# Table of mean nearest-neighbour distance, net spin moment per atom and density for crystals that contain cadmium

The table lists 11 crystals that contain cadmium together with their mean nearest-neighbour distance, net spin moment per atom and density. All values were calculated with PBE in VASP.

| crystal | structure | mean nearest-neighbour distance (Å) | net moment per atom (μB) | density (g/cm³) |
|---|---|---|---|---|
| CdCo3N | Pm-3m | 2.082 | 0.643 | 8.9 |
| Mn2CdSb | P-6m2 | 2.751 | 1.801 | 6.8 |
| PrMg2Cd | Heusler | 3.175 | 0.615 | 5.1 |
| Mn2CdNi | P4/mmm | 2.634 | 2.047 | 7.7 |
| EuLuCdHg | I-4m2 | 3.273 | 1.760 | 9.8 |
| Cr2CdSe4 | spinel | 2.571 | 0.857 | 5.5 |
| MnCdSe2 | R3m | 2.581 | 1.250 | 4.9 |
| ZnCdCuO3 | Imm2 | 2.033 | 0.168 | 6.1 |
| Mn2CdHg | Heusler | 2.852 | 0.000 | 9.8 |
| Mg3CdNi2Te6 | Pm | 2.670 | 0.186 | 4.8 |
| PrCd3 | R-3m | 3.181 | 0.000 | 7.9 |

We look for a trend between the mean nearest-neighbour distance and the net spin moment per atom. This table shows none. Consider only the 4 crystals that contain manganese. Their mean net spin moment per atom comes to 1.274 μB. The remaining crystals give a mean of 0.604 μB. We expect the densities to be slightly low. The reason is that PBE usually gives volumes slightly larger than measured.